The maximum gap near the Fermi level, maximum atomic spin moment and distance to the site's neighbours of 9 point defects in crystals that contain antimony were calculated with the unnamed plane-wave code at the PBEsol level and are collected in the table.

\begin{tabular}{lrrrrr}
\hline
crystal & crystal structure & defect & max. gap near the Fermi level (eV) & max. spin moment of an atom (μB) & mean distance to neighbours (Å) \\
\hline
CdSbS2Br & C2/m & 16.7\% Si & 0.316 & 0.201 & 2.496 \\
Na3SbSe4 & I-43m & As-doped, cell of 32 atoms & 0.403 & 0.303 & 2.544 \\
BiSb3Br4O4 & – & Sn-doped, sheet, cell of 24 atoms & 0.893 & 0.154 & 2.227 \\
K5CuSb2 & R-3m & Ge-doped, +1.2\% biaxial strain in the (0001) plane, cell of 32 atoms & 0.340 & 0.111 & 2.300 \\
GeSb2Te4 & – & Cd-doped, sheet, cell of 28 atoms & 0.395 & 0.062 & 3.001 \\
MnSb2F12 & – & 25\% Sn, sheet & 1.186 & 3.764 & 2.026 \\
Mg2InSbN4 & Pmn2\_1 & Na-doped, cell of 64 atoms & 0.938 & 0.172 & 2.298 \\
NbSbO4 & Pna2\_1 & 12.5\% Sn & 1.409 & 0.106 & 2.187 \\
Sb4Te2SeS3 & – & Sn-doped, sheet, cell of 40 atoms & 0.355 & 0.106 & 2.888 \\
\hline
\end{tabular}

Of these crystals, NbSbO4 with 12.5% Sn has the largest maximum gap near the Fermi level, at 1.409 eV, whilst CdSbS2Br with 16.7% Si has the smallest maximum gap near the Fermi level, at 0.316 eV. In most cases a crystal with a larger maximum gap near the Fermi level has a smaller distance to the site's neighbours. Compare Cd-doped GeSb2Te4 and CdSbS2Br with 16.7% Si: 0.395 eV against 0.316 eV for the maximum gap near the Fermi level, but 3.001 Å against 2.496 Å for the distance to the site's neighbours, so the distance to the site's neighbours of Cd-doped GeSb2Te4 is larger despite its larger maximum gap near the Fermi level. As-doped Na3SbSe4 and Ge-doped K5CuSb2 are a further exception: As-doped Na3SbSe4 has the larger maximum gap near the Fermi level (0.403 eV against 0.340 eV), yet its distance to the site's neighbours is larger (2.544 Å against 2.300 Å).